## Calculated elastic constant C33, estimated Vickers hardness and elastic constant C12 for a set of crystals that contain silicon

The table below lists the elastic constant C33, estimated Vickers hardness and elastic constant C12 of 14 crystals that contain silicon. All values were calculated with PET-MAD-S 1.6 in UPET 0.3.1.

| crystal | structure | C33 (GPa) | estimated Vickers hardness (GPa) | C12 (GPa) |
|---|---|---|---|---|
| SiSn5 | P-3m1 | 84 | 3.29 | 29.40 |
| SiGe3Sn2 | P3m1 | 107 | 4.56 | 37.30 |
| Si4Ge5Sn | I-4m2 | 113 | 6.25 | 32.43 |
| Si2GeSn2 | R3m | 113 | 4.51 | 39.76 |
| Si4Ge7Sn3 | R3m | 131 | 5.34 | 40.94 |
| Si7Ge | I-42m | 138 | 8.16 | 58.59 |
| Si4Ge5Sn3 | P3m1 | 138 | 5.36 | 42.08 |
| Si6GeSn | R3m | 153 | 6.82 | 48.59 |
| Si9Ge5 | R3m | 163 | 7.59 | 48.47 |
| SiGe | P-3m1 | 175 | 7.55 | 49.77 |
| Si5Ge5Sn2C2 | R3m | 190 | 7.21 | 52.36 |
| GeSiC2 | I-42d | 344 | 24.92 | 119.72 |
| Si4GeC5 | R3m | 500 | 25.86 | 91.51 |
| Si3GeSn2N8 | R3m | 548 | 23.74 | 132.10 |

Among the crystals in the table, Si3GeSn2N8 has the highest elastic constant C33, at 548 GPa, and SiSn5 has the lowest elastic constant C33, at 84 GPa. In general, the elastic constant C33 tends to be higher where the elastic constant C12 is higher. A counterexample is provided by Si7Ge and Si9Ge5. With an elastic constant C12 of 58.59 GPa, Si7Ge exceeds the 48.47 GPa of Si9Ge5 in this respect, yet its elastic constant C33 is lower: 138 GPa, as opposed to 163 GPa for Si9Ge5. On average, the elastic constant C33 is 345 GPa for the 3 crystals that contain carbon and 169 GPa for the others.